Table of mean nearest-neighbour distance and density for crystals that contain gallium

For 20 crystals that contain gallium, the mean nearest-neighbour distance and density given here come from PBE calculations run in CP2K 2026.2. The mean atomic mass needs no calculation of the crystal and is derived from the formula alone.

```
crystal      structure  mean atomic mass (u)  mean nearest-neighbour distance (Å)  density (g/cm³)
GaAuTeS            R3m                   107                                2.438             6.58
Cs2GaTlI3F3        R3m                    98                                2.815             4.37
GaAg2            P-62m                    95                                2.766             9.10
Ga4Pt           I4/mmm                    95                                2.593             8.11
Al2Ga3Sb5          R3m                    87                                2.695             4.78
LiGa2Pt        Heusler                    85                                2.682             9.55
Ga2In3Sb2P3         Cm                    82                                2.566             4.84
AlGaIn4As5P         Cm                    80                                2.566             4.90
AlGa3InAs5        Imm2                    73                                2.516             4.82
GaGeBiS4         I-4m2                    69                                2.588             5.03
GaAlAs2           P3m1                    62                                2.490             4.29
GaInCdO4           R3m                    52                                2.073             6.36
GaIn3O6             R3                    51                                2.083             6.76
Li2GaPd          F-43m                    48                                2.650             5.51
GaInO3              R3                    47                                2.036             6.17
Ga2PN            P-4m2                    46                                2.133             4.75
GaInCuO4           R3m                    45                                1.998             6.05
Ga3ClO4         P4/mmm                    39                                2.138             4.83
GaAlN2          P4/mmm                    31                                2.091             5.65
Al3Ga2CuO8          Cm                    29                                1.847             4.37
```

Among these crystals, the largest mean nearest-neighbour distance belongs to Cs2GaTlI3F3 and the smallest mean nearest-neighbour distance to Al3Ga2CuO8. In general, the mean atomic mass is higher where the mean nearest-neighbour distance is larger. Compare Li2GaPd with GaAuTeS: the mean nearest-neighbour distance is 2.650 Å against 2.438 Å, while the mean atomic mass is 48 u against 107 u, so the mean atomic mass of Li2GaPd is lower despite its larger mean nearest-neighbour distance. A close mean nearest-neighbour distance, 2.682 Å against 2.650 Å, does not give LiGa2Pt and Li2GaPd a close mean atomic mass, which is 85 u against 48 u.

These results do not tell whether each crystal can be prepared, and some of the structures exist only on paper.